# Computed densities of states near the Fermi level of crystals of space group Cmcm that contain silicon

For 6 crystals of space group Cmcm that contain silicon we calculated the densities of states near the Fermi level with PBE in GPAW, and the results are gathered in the table below. The mean atomic mass in the table was not calculated but simply worked out from each formula.

\begin{tabular}{lrr}
\hline
crystal & DOS within 0.2 eV of the Fermi level (states/eV per atom) & mean atomic mass (u) \\
\hline
TiSi2 & 0.271 & 34.68 \\
ZrSi2 & 0.238 & 49.13 \\
HfSi2 & 0.237 & 78.22 \\
TaSi2 & 0.424 & 79.04 \\
AuPdSi2 & 0.408 & 89.89 \\
PtWSi & 0.643 & 135.67 \\
\hline
\end{tabular}

Looking at the density of states near the Fermi level, the values span from 0.237 states/eV per atom for HfSi2 to 0.643 states/eV per atom for PtWSi. Crystals with a higher mean atomic mass mostly have a higher density of states near the Fermi level as well, although the trend is not strict.

The tendency does not hold for HfSi2 and TiSi2. Although the mean atomic mass of HfSi2 is higher (78.22 u against 34.68 u), its density of states near the Fermi level is lower than that of TiSi2 (0.237 states/eV per atom against 0.271 states/eV per atom). The series TiSi2 0.271 states/eV per atom, ZrSi2 0.238 states/eV per atom, HfSi2 0.237 states/eV per atom replaces one element by the next heavier one in its group, and the density of states near the Fermi level decreases each time.